# Volume per atom, lattice parameter c and density for crystals of space group Cmmm

For 6 crystals of space group Cmmm I ran MS-PBEl calculations in VASP. The table shows the resulting volume per atom, lattice parameter c and density.

| crystal | volume per atom (Å³) | c (Å) | density (g/cm³) |
|---|---|---|---|
| TaW | 16.57 | 4.51 | 18.27 |
| VW | 14.57 | 4.26 | 13.38 |
| InWO4 | 12.34 | 3.05 | 8.13 |
| TaWSi2Ge2 | 14.69 | 4.65 | 10.67 |
| TiW | 15.94 | 4.45 | 12.07 |
| WMoSi2Ge2 | 14.19 | 4.60 | 9.39 |

Of all the entries, TaW comes out with the highest density (18.27 g/cm³), while the lowest density belongs to InWO4 (8.13 g/cm³). Crystals with a higher density mostly have a larger volume per atom as well, though not in every case.

It doesn't hold for every pair. For VW I get a density of 13.38 g/cm³ and a volume per atom of 14.57 Å³, for TaWSi2Ge2 a density of 10.67 g/cm³ and a volume per atom of 14.69 Å³, so VW has the higher density but its volume per atom is smaller. Density is the mean atomic mass divided by the volume per atom. With the mass in u and the volume in Å³, multiplying by 1.6605 gives g/cm³.